Point defects in crystals that contain boron, with computed maximum shift of a host atom, defect formation energy and outward shift of the neighbours

The following values of maximum shift of a host atom, defect formation energy and outward shift of the neighbours were computed for 9 point defects in crystals that contain boron. All calculations were performed with PET-OMat-S in UPET.

| crystal | crystal structure | defect | max. shift of a host atom (Å) | defect formation energy (eV) | mean outward shift of neighbours (Å) |
|---|---|---|---|---|---|
| GaB2AsN2 | Cm | N vacancy (4-fold site), cell of 35 atoms | 0.88 | 3.362 | 0.63 |
| AlBAs2 | R3m | As vacancy (next to 1 Al and 3 B), cell of 27 atoms | 0.62 | 3.700 | 0.19 |
| B3SbAs2 | P3m1 | Sb-on-As antisite (site 1 of 2), cell of 24 atoms | 0.15 | 0.858 | 0.11 |
| FeNiB2 | Amm2 | Fe vacancy, cell of 23 atoms | 0.10 | 1.668 | 0.01 |
| VBC | P-6m2 | C vacancy, cell of 35 atoms | 0.19 | -0.387 | 0.00 |
| Fe2CoNiB4 | Pm | Fe-on-Ni antisite, cell of 32 atoms | 0.04 | -0.219 | -0.02 |
| LaB4C2 | P4/mmm | B vacancy, cell of 27 atoms | 0.10 | -0.206 | -0.02 |
| Al5BP2N4 | P3m1 | Al vacancy (site 3 of 5), cell of 35 atoms | 2.08 | 1.863 | -0.17 |
| GaBN2 | P3m1 | B-on-Ga antisite, cell of 36 atoms | 0.23 | -1.734 | -0.23 |

Crystals with a higher defect formation energy are generally found to have a larger outward shift of the neighbours as well, although the trend is not followed in every case. Exceptions do occur. For the Al vacancy in Al5BP2N4, a defect formation energy of 1.863 eV is found together with an outward shift of the neighbours of -0.17 Å, and for the C vacancy in VBC, a defect formation energy of -0.387 eV together with an outward shift of the neighbours of 0.00 Å. Thus the Al vacancy in Al5BP2N4 has the higher defect formation energy, but its outward shift of the neighbours is smaller. For the 3 crystals that contain arsenic, the defect formation energy averages 2.640 eV. The remaining crystals average 0.164 eV. The highest defect formation energy in the table is found for the As vacancy in AlBAs2, at 3.700 eV, and the lowest defect formation energy for the B-on-Ga antisite in GaBN2, at -1.734 eV.

The defects are neutral, and their energies are given for atoms exchanged with the pure elements.